Calculations with WC in Quantum ESPRESSO 7.5 gave the Debye temperature, elastic constant C44, longitudinal speed of sound and Poisson's ratio shown here. The table contains 7 crystals of two elements.

```
crystal     structure  elastic Debye temperature (K)  C44 (GPa)  longitudinal speed of sound (km/s)  Poisson's ratio
HgS       zinc blende                          161.2         23                                3.25           0.3838
ZnIn2        fluorite                          162.1         12                                3.09           0.3774
HgSe      zinc blende                          143.9         22                                2.96           0.3762
Al3Rh      Cu3Au type                          416.1         47                                6.27           0.3498
Al2Co    antifluorite                          478.5         49                                6.77           0.3152
TiZn3      Cu3Au type                          365.4         85                                5.10           0.3125
ZnSe      zinc blende                          272.8         39                                4.41           0.3123
```

Among these crystals, the Debye temperature is highest for Al2Co (478.5 K). It is lowest for HgSe (143.9 K). In most cases, the crystal with the higher longitudinal speed of sound also has the higher Debye temperature. Some pairs break this pattern. HgS and ZnIn2 form an exception. The longitudinal speed of sound of HgS is 3.25 km/s, against 3.09 km/s for ZnIn2. The Debye temperature of HgS is 161.2 K, which is lower than the 162.1 K of ZnIn2. A mean Debye temperature of 192.6 K holds for the 3 crystals that have the zinc-blende structure. The remaining crystals give a mean of 355.5 K.